All the values in the table below come from calculations, not measurements: r2SCAN in the unnamed code was used to work out the mean nearest-neighbour distance, electron mean free path at 300 K and Fermi velocity of 14 crystals of two elements.

| crystal | mean nearest-neighbour distance (Å) | electron mean free path at 300 K (nm) | mean Fermi velocity (×10⁵ m/s) |
|---|---|---|---|
| LuB2 (P6/mmm) | 2.12 | 11.9 | 7.27 |
| InNi3 (I4/mmm) | 2.58 | 11.3 | 1.86 |
| CuPt (R-3m) | 2.65 | 27.9 | 7.98 |
| IrRu (R-3m) | 2.69 | 6.7 | 7.23 |
| Pt3Re (I4/mmm) | 2.74 | 7.7 | 5.47 |
| TaMo2 (CdI2 type) | 2.75 | 17.8 | 7.36 |
| Nb2Ru (I4/mmm) | 2.76 | 4.0 | 4.17 |
| TaW (Cmmm) | 2.77 | 10.0 | 6.52 |
| Ta2W (P-3m1) | 2.79 | 5.8 | 4.76 |
| TiAg (P-3m1) | 2.82 | 2.0 | 2.34 |
| Ta3W (Fm-3m) | 2.83 | 5.5 | 6.44 |
| Ag3Pd (Cu3Au type) | 2.86 | 49.3 | 9.82 |
| SnSb (rock salt) | 3.07 | 9.7 | 14.47 |
| SrMg3 (Fm-3m) | 3.33 | 7.8 | 5.75 |

There is a tendency here: the longer the electron mean free path at 300 K, the higher the Fermi velocity. It does not hold for every pair. Compare InNi3 with Ta3W. Although InNi3 has the longer electron mean free path at 300 K of the two (11.3 nm and 5.5 nm), its Fermi velocity of 1.86 ×10⁵ m/s is lower than the 6.44 ×10⁵ m/s of Ta3W. Of the crystals in the table, SnSb has the highest Fermi velocity, at 14.47 ×10⁵ m/s, and InNi3 has the lowest, at 1.86 ×10⁵ m/s.